We calculated the maximum zone-centre phonon frequency without LO shift, bulk modulus and mean nearest-neighbour distance of 9 crystals of space group Pmn2_1 that contain silicon with MACE-MPA-0, using MACE 0.3.16, and collect the results here. Unlike the other columns, the mean atomic mass is taken from the formula rather than calculated.

| crystal | max. phonon at Γ, no LO shift (cm⁻¹) | bulk modulus (GPa) | mean atomic mass (u) | mean nearest-neighbour distance (Å) |
|---|---|---|---|---|
| Ni2SiGe | 355 | 147.6 | 54.53 | 2.316 |
| CoPdSiGe | 364 | 147.5 | 66.52 | 2.365 |
| NbCo2MoSi2 | 403 | 244.8 | 60.48 | 2.376 |
| CoRuSiGe | 405 | 164.4 | 65.18 | 2.379 |
| HfCo2MoSi2 | 394 | 220.4 | 74.75 | 2.394 |
| TiTaCo2Si2 | 432 | 222.2 | 67.14 | 2.397 |
| ZrNiSi2 | 373 | 149.2 | 51.52 | 2.441 |
| Pt2SiGe | 355 | 170.6 | 122.72 | 2.475 |
| Pd2SiGe | 308 | 124.4 | 78.39 | 2.494 |

The bulk modulus spans from 124.4 GPa for Pd2SiGe to 244.8 GPa for NbCo2MoSi2. Crystals with a higher bulk modulus mostly have a higher maximum zone-centre phonon frequency without LO shift as well, though the trend is not strict. One exception is HfCo2MoSi2, with a bulk modulus of 220.4 GPa and a maximum zone-centre phonon frequency without LO shift of 394 cm⁻¹, compared with CoRuSiGe, with a bulk modulus of 164.4 GPa and a maximum zone-centre phonon frequency without LO shift of 405 cm⁻¹. Its bulk modulus is higher, but its maximum zone-centre phonon frequency without LO shift is lower. If we split the table, the 5 crystals that contain germanium come to a mean bulk modulus of 150.9 GPa, compared with 209.2 GPa for the remaining ones. In the series Ni2SiGe 147.6 GPa, Pd2SiGe 124.4 GPa, Pt2SiGe 170.6 GPa, with one element changing down its group, the bulk modulus does not follow a single direction.